Crystals of space group P4/nmm: elastic constant C13, heat capacity at 300 K and elastic constant C33

Listed here are 17 crystals of space group P4/nmm with their elastic constant C13, heat capacity at 300 K and elastic constant C33, calculated at the PBEsol level using VASP.

\begin{tabular}{lrrr}
\hline
crystal & C13 (GPa) & isobaric heat capacity at 300 K (J/(K·mol of atoms)) & C33 (GPa) \\
\hline
SrHCl & 31 & 18.9 & 62 \\
NbWC & 194 & 20.4 & 552 \\
ZrSiO & 86 & 21.2 & 432 \\
NaFeAs & 30 & 23.6 & 57 \\
CaZnAsF & 39 & 23.8 & 92 \\
TaMo & 170 & 24.1 & 375 \\
NaMgAs & 20 & 24.1 & 66 \\
KLiTe & 14 & 24.3 & 32 \\
BaCuSF & 54 & 24.4 & 100 \\
KCdP & 18 & 24.5 & 48 \\
BaAgSF & 48 & 24.5 & 78 \\
NaMgSb & 16 & 24.5 & 53 \\
CaAgTeF & 45 & 24.6 & 77 \\
HfAg & 112 & 24.9 & 172 \\
KZnSb & 16 & 25.0 & 35 \\
YAgSb2 & 55 & 25.1 & 88 \\
HfCd & 85 & 25.3 & 106 \\
\hline
\end{tabular}

Among these crystals, the elastic constant C13 reaches its maximum of 194 GPa for NbWC and its minimum of 14 GPa for KLiTe. Where one crystal has a higher elastic constant C33 than another, its elastic constant C13 is in most cases higher too. The tendency does not hold for CaZnAsF and BaAgSF. The elastic constant C33 is 92 GPa for CaZnAsF and 78 GPa for BaAgSF, so it is higher for CaZnAsF, whereas the elastic constant C13 of CaZnAsF (39 GPa) is lower than that of BaAgSF (48 GPa).